# Fermi velocity, density of states near the Fermi level and volume per atom for a set of crystals with the fcc structure

The table below lists the Fermi velocity, density of states near the Fermi level and volume per atom of 12 crystals with the fcc structure, all calculated with LDA in ABINIT.

| crystal | mean Fermi velocity (×10⁵ m/s) | DOS within 0.2 eV of the Fermi level (states/eV per atom) | volume per atom (Å³) |
|---|---|---|---|
| Ni | 2.909 | 1.625 | 10.03 |
| Pd | 3.087 | 2.063 | 14.15 |
| Co | 3.538 | 1.226 | 10.03 |
| Pt | 4.442 | 1.735 | 14.73 |
| Ta | 5.886 | 1.192 | 17.64 |
| Rh | 6.410 | 1.222 | 13.25 |
| Ru | 7.089 | 1.027 | 13.18 |
| Ir | 8.283 | 0.862 | 13.81 |
| Cu | 10.966 | 0.292 | 10.87 |
| Au | 13.465 | 0.279 | 16.53 |
| Al | 14.392 | 0.397 | 15.74 |
| In | 14.825 | 0.441 | 24.49 |

The highest Fermi velocity in this table is that of In, 14.825 ×10⁵ m/s, while the lowest is that of Ni, 2.909 ×10⁵ m/s. Broadly speaking, where the density of states near the Fermi level is higher, the Fermi velocity is lower. Compare In with Cu. Although In has the higher density of states near the Fermi level of the two (0.441 states/eV per atom and 0.292 states/eV per atom), its Fermi velocity of 14.825 ×10⁵ m/s is higher than the 10.966 ×10⁵ m/s of Cu. It is worth knowing that LDA usually underestimates volumes slightly, which leads to densities that are slightly too high.